A survey of change in volume per atom and distance to the site's neighbours in point defects in crystals that contain titanium

Below, 11 point defects in crystals that contain titanium are compared by their change in volume per atom and distance to the site's neighbours, each calculated with GFN1-xTB as implemented in tblite 0.8.0.

```
crystal    crystal structure                      defect  change in volume (%)  mean distance to neighbours (Å)
Ti4C3                   R-3m  Si-doped, cell of 28 atoms                   3.9                           2.5966
Ti3MoCN3                Amm2  Bi-doped, cell of 32 atoms                   3.7                           2.3258
Ti2C                   Fd-3m                       25% B                   1.7                           2.1776
ScTi3N4                 Cmmm                     12.5% C                   1.1                           2.1152
Ti3CN2                  Immm  Hf-doped, cell of 30 atoms                   0.9                           2.1794
Ti5CN4                  R-3m                     8.33% O                   0.7                           2.1772
TiS2                   Fd-3m                    3.12% Se                   0.6                           2.5057
Ti8N5                  P-4m2   O-doped, cell of 26 atoms                   0.3                           2.1172
TiMoSe2S2              P-6m2  Sc-doped, cell of 24 atoms                  −0.1                           2.4613
TiN                rock salt  Mo-doped, cell of 32 atoms                  −0.2                           2.2040
Ti                       hcp  Co-doped, cell of 36 atoms                  −1.8                           2.8746
```

Knowing the distance to the site's neighbours of a crystal here tells us little about its change in volume per atom. The change in volume per atom spans from −1.8 % for Co-doped Ti up to 3.9 % for Si-doped Ti4C3. The 5 crystals that contain carbon have a mean change in volume per atom of 2.2 %, compared with 0.0 % for the rest.